Below you will find 14 crystals that contain silicon. Their mean nearest-neighbour distance and density were calculated with PBE, and VASP was the program used. Unlike the other columns, the mean atomic mass comes from the formula alone, not from the calculations.

\begin{tabular}{lrrrr}
\hline
crystal & structure & mean atomic mass (u) & mean nearest-neighbour distance (Å) & density (g/cm³) \\
\hline
Hf4Si3GeO16 & P-43m & 46.95 & 1.71 & 3.26 \\
Ti6Si2B & P-62m & 39.35 & 2.50 & 4.45 \\
FeCoNi2Si8 & P4mm & 38.07 & 2.31 & 4.84 \\
ZrHf2SiSe8 & Cm & 92.34 & 2.52 & 5.57 \\
CoNi2IrSi8 & Cm & 49.43 & 2.34 & 5.97 \\
La2CdSi & Amm2 & 104.58 & 2.99 & 6.01 \\
Ti3Mo3Si2C4 & P-3m1 & 44.64 & 2.21 & 6.20 \\
Ti2TaMoSi4 & Pmm2 & 60.62 & 2.62 & 6.65 \\
ZrTa3Si4 & Pmm2 & 93.30 & 2.66 & 9.32 \\
Hf5SiN8 & I-4 & 73.76 & 1.93 & 9.33 \\
Zr2Pt2SiGe & R3m & 112.22 & 2.65 & 9.54 \\
HfTaSiGe & Pmn2\_1 & 115.04 & 2.65 & 10.95 \\
NiPtSi & I-4m2 & 93.95 & 2.40 & 10.98 \\
ZrHfRe2Si2 & P-62m & 116.38 & 2.59 & 12.06 \\
\hline
\end{tabular}

Looking down the column, La2CdSi has the largest mean nearest-neighbour distance in the table (2.99 Å), while Hf4Si3GeO16 has the smallest (1.71 Å). Next, compare mean atomic mass and mean nearest-neighbour distance. In this table, a higher mean atomic mass usually goes along with a larger mean nearest-neighbour distance. Exceptions do occur, such as Hf5SiN8 compared with Ti6Si2B. With 73.76 u against 39.35 u, Hf5SiN8 has the higher mean atomic mass, but its mean nearest-neighbour distance (1.93 Å) is smaller than that of Ti6Si2B (2.50 Å).